For 16 point defects in crystals that contain oxygen I have computed the substitution energy and maximum gap near the Fermi level with PBE, using Quantum ESPRESSO 7.5. The results are collected in the table below.

| crystal | crystal structure | defect | substitution energy (eV) | max. gap near the Fermi level (eV) |
|---|---|---|---|---|
| YAuO2 | P6_3/mmc | H-doped, −1.5% biaxial strain in the (0001) plane, cell of 32 atoms | 4.63 | 2.2 |
| HfSnO4 | I4_1/amd | Sb-doped, cell of 24 atoms | 7.43 | 0.7 |
| Ba3Zr2HfO9 | P4/mmm | Sr-doped, cell of 30 atoms | 0.12 | 3.4 |
| ScGaCu2O4 | P-3m1 | Sn-doped, cell of 32 atoms | 6.63 | 0.6 |
| Mg3ZnO4 | P2_1/m | P-doped, cell of 32 atoms | 6.70 | 1.4 |
| BaMgMnO3 | Imm2 | Ga-doped, cell of 36 atoms | 3.41 | 0.8 |
| Na2AlInSi4O12 | C2 | Sr-doped, cell of 40 atoms | 0.22 | 3.8 |
| BaTiO3 | Amm2 | P-doped, cell of 30 atoms | 6.59 | 0.8 |
| Li2HfWO6 | R3 | Pt-doped, cell of 40 atoms | 6.99 | 0.6 |
| Ba3Zn3P2TeO14 | P321 | Ge-doped, cell of 46 atoms | 4.79 | 2.9 |
| LaYAl2O6 | R32 | Lu-doped, cell of 40 atoms | 0.10 | 4.7 |
| Hf3GeO8 | P-43m | Zr-doped, cell of 24 atoms | 0.22 | 4.0 |
| ZnBe3O4 | Amm2 | F-doped, cell of 32 atoms | 1.75 | 2.9 |
| HfTiO4 | P2_12_12 | V-doped, cell of 24 atoms | 2.28 | 1.6 |
| Zr3HfO8 | P-4m2 | Nb-doped, cell of 48 atoms | 3.30 | 3.4 |
| ZrHfO4 | P-4m2 | Sc-doped, cell of 24 atoms | 2.55 | 4.3 |

- No crystal in the table exceeds Sb-doped HfSnO4 in substitution energy (7.43 eV), and none falls below Lu-doped LaYAl2O6 (0.10 eV).
- A larger maximum gap near the Fermi level goes, in most cases, with a lower substitution energy.
- Consider Sc-doped ZrHfO4 and Sr-doped Ba3Zr2HfO9. The maximum gap near the Fermi level is 4.3 eV for Sc-doped ZrHfO4 and 3.4 eV for Sr-doped Ba3Zr2HfO9, so Sc-doped ZrHfO4 has the larger maximum gap near the Fermi level. Its substitution energy, however, is higher: 2.55 eV, as against 0.12 eV.

For the defect energies, I take the pure elements as the source and sink of atoms and consider only neutral defects.